**Crystals of space group R-3: density, band gap and volume per atom from calculation**

This table reports the density, band gap and volume per atom of 9 crystals of space group R-3, calculated with RPBE using SIESTA. With RPBE, calculated band gaps are usually smaller than the measured values. Compared with measurement, RPBE usually overestimates volumes slightly and so underestimates densities slightly.

```
crystal  density (g/cm³)  band gap (eV)  volume per atom (Å³)
Al2O3               3.63            5.5                 9.337
LiTaO3              6.58            4.5                11.914
NaTaO3              6.06            4.6                13.812
CaPdF6              3.62            1.9                14.924
KTaO3               5.50            4.5                16.183
Si                  2.51            0.0                18.599
CaPdCl6             2.85            1.0                26.117
CaPdBr6             4.19            0.6                31.025
SnSb7               6.28            0.0                32.111
```

- Moving to entries with a larger band gap, one usually finds that the volume per atom is smaller.
- One deviation concerns CaPdBr6 and Si, where the band gap is larger for CaPdBr6 (0.6 eV, compared with 0.0 eV for Si) but the volume per atom of CaPdBr6 (31.025 Å³) is larger than that of Si (18.599 Å³).
- No uniform trend of the band gap accompanies the steps down the group in LiTaO3 4.5 eV, NaTaO3 4.6 eV, KTaO3 4.5 eV.
- The 4 crystals that contain oxygen have a mean band gap of 4.8 eV, compared with 0.7 eV for the rest.